### Point defects in crystals that contain zinc: calculated change in volume per atom and distance to the site's neighbours

Using MACE, we computed the change in volume per atom and distance to the site's neighbours of 20 point defects in crystals that contain zinc at the MACE-MPA-0 level. The results are listed in the table.

```
crystal      crystal structure                                                               defect  change in volume (%)  mean distance to neighbours (Å)
Mg5ZnSe6                P4/mmm                                           Ga-doped, cell of 48 atoms                  0.34                            2.763
MgZnSe2                   P3m1  P-doped, −0.8% biaxial strain in the (0001) plane, cell of 36 atoms                 -0.02                            2.365
Zn2C                    rutile                                           Li-doped, cell of 24 atoms                 -0.23                            2.239
CaZn3O4                   Amm2                                                              6.25% N                  0.28                            2.046
ZnSiN2                   I-42d                                           Al-doped, cell of 32 atoms                 -0.36                            1.964
ZnCd6Te7                    Cm                                                             16.7% In                  2.13                            2.947
ZnS                     P6_3mc                                                             16.7% Pt                  0.11                            2.361
Zn2CdSeS2                 Imm2                                           Br-doped, cell of 30 atoms                  0.44                            2.765
Zn5Se2S3                 I-4m2                                           Bi-doped, cell of 50 atoms                  1.99                            2.716
TiZn2O4                 P4_322                                           Bi-doped, cell of 28 atoms                  4.38                            2.250
Zn5CdO6                   P3m1                                                             6.67% In                  2.16                            2.109
MgZnTe2                  P-4m2                                           Ga-doped, cell of 32 atoms                 -0.38                            2.737
Mg2Zn3CdO6                P3m1                                                             16.7% Ga                  4.95                            2.090
MgZn6Te2Se5                R3m                                           Fe-doped, cell of 42 atoms                 -0.43                            2.585
Mg2ZnS3                   Immm                                           Ag-doped, cell of 30 atoms                  2.32                            2.708
ZnCdHgS3                    Cm                                           As-doped, cell of 36 atoms                  0.86                            2.583
Ba2ZnTeO6                Fm-3m                                           Sb-doped, cell of 40 atoms                  3.28                            2.223
Zn2Cd2SeS3                 R3m                                           Hg-doped, cell of 48 atoms                  0.11                            2.570
Mg5Zn2O7                  C2/m                                                               20% Cu                  0.63                            2.160
Zn11Co2                  I-43m                                           Ni-doped, cell of 26 atoms                 -1.08                            2.685
```

The distance to the site's neighbours ranges from 1.964 Å for Al-doped ZnSiN2 to 2.947 Å for ZnCd6Te7 with 16.7% In. The distance to the site's neighbours and the change in volume per atom vary largely independently of one another in the present data.